# Density and elastic constant C11 of crystals that contain thallium

We ran PBE calculations in the unnamed code on 11 crystals that contain thallium, and what you see in the table are the resulting density and elastic constant C11.

| crystal | structure | density (g/cm³) | C11 (GPa) |
|---|---|---|---|
| MgHfTlAg | F-43m | 10.2 | 107.3 |
| MgTiTlAg | F-43m | 8.1 | 98.6 |
| TlBiTe2 | R-3m | 7.6 | 56.8 |
| MgScTlAg | F-43m | 7.5 | 81.6 |
| MgTl2As2 | R-3m | 7.0 | 52.6 |
| Tl2Te5 | I4/m | 6.6 | 23.2 |
| TlI | rock salt | 6.1 | 32.0 |
| TlBr | rock salt | 6.1 | 34.2 |
| TlCl | rock salt | 5.7 | 36.4 |
| Al2GaTlSb4 | P-4m2 | 5.3 | 77.3 |
| CsTlPtBr3Cl3 | R3m | 4.8 | 12.6 |

So elastic constant C11 and density tend to rise together, and a higher elastic constant C11 generally means a higher density. If you compare Al2GaTlSb4 with Tl2Te5, it goes against the trend. Al2GaTlSb4 has the higher elastic constant C11 (77.3 GPa against 23.2 GPa), and still its density (5.3 g/cm³) is lower than that of Tl2Te5 (6.6 g/cm³). For the elastic constant C11, the 3 crystals that contain silver give a mean of 95.8 GPa, and all the others a mean of 40.6 GPa.